**Crystals of three elements: calculated mean nearest-neighbour distance and density**

Calculations with LDA in CP2K supply the mean nearest-neighbour distance and density of the 11 crystals of three elements gathered in the following table. The mean atomic mass is given by the chemical formula alone and was not calculated. Calculations with LDA usually underestimate volumes slightly compared with measurement, so the densities are slightly too high.

| crystal | structure | mean atomic mass (u) | mean nearest-neighbour distance (Å) | density (g/cm³) |
|---|---|---|---|---|
| CuScO2 | R-3m | 35.1 | 1.88 | 4.8 |
| ZnSnO2 | Pm | 54.0 | 2.04 | 6.2 |
| Ga4SbN3 | P3m1 | 55.3 | 2.03 | 6.2 |
| YNi4B | P6/mmm | 55.7 | 2.20 | 8.0 |
| InB2As3 | P-3m1 | 60.2 | 2.11 | 6.0 |
| GaAlAs2 | I-42d | 61.6 | 2.44 | 4.6 |
| TiGaSb | Fdd2 | 79.8 | 2.71 | 7.5 |
| SiGe6Sn3 | R3m | 82.0 | 2.48 | 5.5 |
| In4As3P | P-43m | 89.4 | 2.57 | 5.5 |
| Hg4SeS3 | P-43m | 122.2 | 2.54 | 7.9 |
| Hg2SeS | R-3m | 128.1 | 2.74 | 10.1 |

Broadly, the mean atomic mass and the mean nearest-neighbour distance move in the same direction: the higher the one, the larger the other, with some exceptions. For Hg4SeS3, the mean atomic mass of 122.2 u exceeds the 79.8 u of TiGaSb, yet its mean nearest-neighbour distance is smaller, 2.54 Å against 2.71 Å, contrary to the trend. Of the crystals listed, Hg2SeS has the largest mean nearest-neighbour distance, 2.74 Å, and CuScO2 the smallest, 1.88 Å.